The following table reports calculated values of the longitudinal speed of sound and mean nearest-neighbour distance for 14 crystals of two elements, obtained at the PET-MAD-S 1.6 level in UPET 0.3.1. Mean atomic masses are included for reference and follow from the formulas rather than from any calculation.

```
crystal     structure  longitudinal speed of sound (km/s)  mean nearest-neighbour distance (Å)  mean atomic mass (u)
Pt3Sn      Cu3Au type                                 3.7                                 2.84                   176
Lu2Y             R-3m                                 2.8                                 3.42                   146
CuIr          WC type                                 4.6                                 2.63                   128
MgAu        CsCl type                                 3.3                                 2.84                   111
Nb3Se4         P6_3/m                                 4.6                                 2.61                    85
Zr5As4       P6_3/mcm                                 5.3                                 2.76                    84
NbGe        rock salt                                 4.8                                 2.62                    83
SnP             P-3m1                                 3.6                                 2.42                    75
Al2Pd    antifluorite                                 5.5                                 2.56                    53
SiGe            P-3m1                                 6.1                                 2.40                    50
GeS2           P3_121                                 3.9                                 2.23                    46
Ge5C7              Cm                                 6.1                                 1.76                    37
AlS              Pnnm                                 5.6                                 2.30                    30
BP           wurtzite                                11.3                                 1.96                    21
```

In most of these crystals a higher mean atomic mass is matched by a lower longitudinal speed of sound, although this holds as a tendency rather than a rule. One departure from the trend concerns Zr5As4 and GeS2. Although the mean atomic mass of Zr5As4 is higher, at 84 u compared with 46 u, its longitudinal speed of sound is higher, 5.3 km/s against 3.9 km/s. At one end of the range of longitudinal speeds of sound stands BP with 11.3 km/s, at the other Lu2Y with 2.8 km/s.